Comparing outward shift of the neighbours and maximum shift of a host atom across zinc vacancies

The table gives calculated outward shift of the neighbours and maximum shift of a host atom for 8 zinc vacancies. The calculations were done in UPET at the PET-OMat-S level.

```
crystal	crystal structure	defect	mean outward shift of neighbours (Å)	max. shift of a host atom (Å)
ZnCdO2	R3m	Zn vacancy, cell of 27 atoms	0.44	0.47
ScZnGaO4	R3m	Zn vacancy, cell of 27 atoms	0.20	0.21
MgZn2O3	Cmc2_1	Zn vacancy (site 2 of 2), cell of 23 atoms	0.18	0.20
ZnCd2Se2S	Imm2	Zn vacancy, cell of 29 atoms	0.00	0.19
ZnTe	wurtzite	Zn vacancy, cell of 35 atoms	-0.15	0.15
MgZn2CdSe4	P-42m	Zn vacancy, cell of 31 atoms	-0.06	0.11
MgZn3SeS3	R3m	Zn vacancy (next to 4 S), cell of 31 atoms	0.03	0.09
Ti2Zn	I4/mmm	Zn vacancy, cell of 26 atoms	-0.01	0.07
```

Crystals with a larger outward shift of the neighbours mostly also have a larger maximum shift of a host atom. One case that goes against this is the Zn vacancy in MgZn3SeS3 compared with the Zn vacancy in ZnTe. With an outward shift of the neighbours of 0.03 Å against −0.15 Å, the Zn vacancy in MgZn3SeS3 has the larger outward shift of the neighbours, but its maximum shift of a host atom of 0.09 Å is smaller than the 0.15 Å of the Zn vacancy in ZnTe. For the 3 crystals in the table that contain oxygen, the mean maximum shift of a host atom comes to 0.29 Å. For all the others it is 0.12 Å.